This table gives calculated density of states near the Fermi level and formation energy of 10 crystals of space group Imm2. The calculations were done with PBEsol in Quantum ESPRESSO. The mean atomic masses were not computed but derived from the formulas.

| crystal | DOS within 0.2 eV of the Fermi level (states/eV per atom) | formation energy (eV/atom) | mean atomic mass (u) |
|---|---|---|---|
| GeSn3C2 | 0.10 | 0.67 | 75.46 |
| Si5Ge3C2 | 0.11 | 0.19 | 38.23 |
| GeSnPb4C4 | 0.16 | 1.18 | 106.82 |
| AlB2PN2 | 0.18 | −0.54 | 17.93 |
| Zr2Hf2CN3 | 0.27 | −1.76 | 74.18 |
| NiIrRuSi6 | 0.35 | −0.46 | 57.83 |
| ZrHfTiN3 | 0.38 | −1.93 | 59.93 |
| HfNbVN3 | 0.43 | −1.43 | 60.73 |
| Ca2MgCuPd | 0.50 | −0.37 | 54.89 |
| TiNbO4 | 0.60 | −2.77 | 34.13 |

No crystal in the table exceeds the density of states near the Fermi level of TiNbO4, 0.60 states/eV per atom, and none falls below that of GeSn3C2, 0.10 states/eV per atom. Density of states near the Fermi level and formation energy mostly change in opposite directions, with higher densities of states near the Fermi level going along with lower formation energies. Ca2MgCuPd and Zr2Hf2CN3 go against this. Ca2MgCuPd has the higher density of states near the Fermi level (0.50 states/eV per atom against 0.27 states/eV per atom), yet its formation energy, −0.37 eV/atom, is higher than that of Zr2Hf2CN3, −1.76 eV/atom. Averaged over the 3 crystals that contain germanium, the density of states near the Fermi level is 0.12 states/eV per atom. For the remaining crystals it is 0.39 states/eV per atom.